Below are the mean nearest-neighbour distance, lattice parameter b and effective electron mass of 6 crystals of space group Imma that contain oxygen. They were calculated, not measured. The method was r2SCAN+rVV10, and the program was the unnamed code. The mean atomic mass was taken from the formula. The calculations do not affect it.

| crystal | mean nearest-neighbour distance (Å) | mean atomic mass (u) | b (Å) | electron mass (mₑ) |
|---|---|---|---|---|
| LaLuZr2O7 | 2.13 | 55 | 7.49 | 0.7 |
| BaHfTi2O7 | 2.01 | 48 | 7.38 | 0.9 |
| LiBiTeO6 | 2.00 | 49 | 7.33 | 0.4 |
| LiWBiO6 | 2.00 | 55 | 7.38 | 0.8 |
| LiMoBiO6 | 2.00 | 45 | 7.37 | 1.0 |
| RbVCrO6 | 1.94 | 32 | 6.92 | 0.5 |

LaLuZr2O7 has the largest mean nearest-neighbour distance of the table, 2.13 Å. RbVCrO6 has the smallest, 1.94 Å. In most pairs of crystals, the one with the larger mean nearest-neighbour distance also has the larger lattice parameter b.